The net spin moment per atom, surface energy and work function of films with (010) faces

The table lists the net spin moment per atom, surface energy and work function of 8 films with (010) faces. All values were calculated with LDA in VASP.

```
crystal       crystal structure   film  net moment per atom (μB)  surface energy (J/m²)  work function (eV)
FeNiB2(010)                Amm2  7.0 Å                      0.11                  3.574                5.13
FeCoNi(010)                Imm2  5.2 Å                      1.64                  3.077                5.11
Fe2Co(010)                 Cmmm  5.9 Å                      2.20                  2.888                5.24
FeCo2Pt(010)               C2/m  5.2 Å                      1.63                  2.742                4.92
MnNiP(010)                 Pnma  6.9 Å                      0.71                  2.425                5.02
Li2CuO2(010)               Immm  5.4 Å                      0.18                  0.787                3.63
TiVO4(010)                 Cmmm  9.7 Å                      0.17                  0.768                5.38
Mn3SeS2(010)               Immm  9.8 Å                      1.76                  0.444                4.44
```

In this table, the work function and the net spin moment per atom show no clear relation. For FeNiB2(010) and FeCoNi(010), the work function is nearly the same, 5.13 eV against 5.11 eV. The net spin moment per atom differs clearly, 0.11 μB against 1.64 μB. The 3 crystals that contain cobalt have a mean net spin moment per atom of 1.82 μB. For the others, the mean is 0.59 μB.